Distance to the site's neighbours and change in volume per atom of manganese-doped crystals

The table below lists the distance to the site's neighbours and change in volume per atom of 9 manganese-doped crystals, all calculated with rVV10 in the unnamed code.

| crystal | crystal structure | defect | mean distance to neighbours (Å) | change in volume (%) |
|---|---|---|---|---|
| GeSb2Te4 | R3m | Mn-doped, cell of 28 atoms | 2.936 | -2.24 |
| Sb2Te3 | R-3m | Mn-doped, cell of 35 atoms | 2.883 | -1.69 |
| HfSe2 | CdI2 type | Mn-doped, cell of 27 atoms | 2.568 | -1.49 |
| ScInTe3 | Cmc2_1 | Mn-doped, cell of 30 atoms | 2.887 | -1.40 |
| InSe | R3m | Mn-doped, cell of 28 atoms | 2.556 | -1.31 |
| WS2 | P6_3/mmc | Mn-doped, cell of 24 atoms | 2.347 | -0.77 |
| SiTe2 | CdI2 type | Mn-doped, cell of 27 atoms | 2.691 | -0.67 |
| MoTe2 | P6_3/mmc | Mn-doped, cell of 24 atoms | 2.676 | -0.09 |
| MgZn2Hg3O6 | P3m1 | Mn-doped, cell of 36 atoms | 1.930 | 0.06 |

Across the table, the change in volume per atom was generally smaller for crystals whose distance to the site's neighbours was larger. The tendency did not hold for Mn-doped SiTe2 and Mn-doped HfSe2. Although the distance to the site's neighbours of Mn-doped SiTe2 was larger (2.691 Å, compared with 2.568 Å), its change in volume per atom came out larger (-0.67 %, compared with -1.49 %). A further deviation appeared when Mn-doped MoTe2 was compared with Mn-doped InSe. The change in volume per atom of Mn-doped MoTe2 came out larger (-0.09 % against -1.31 %), although Mn-doped MoTe2 had the larger distance to the site's neighbours (2.676 Å against 2.556 Å). In this set, the change in volume per atom was largest for Mn-doped MgZn2Hg3O6, with 0.06 %, and smallest for Mn-doped GeSb2Te4, with -2.24 %.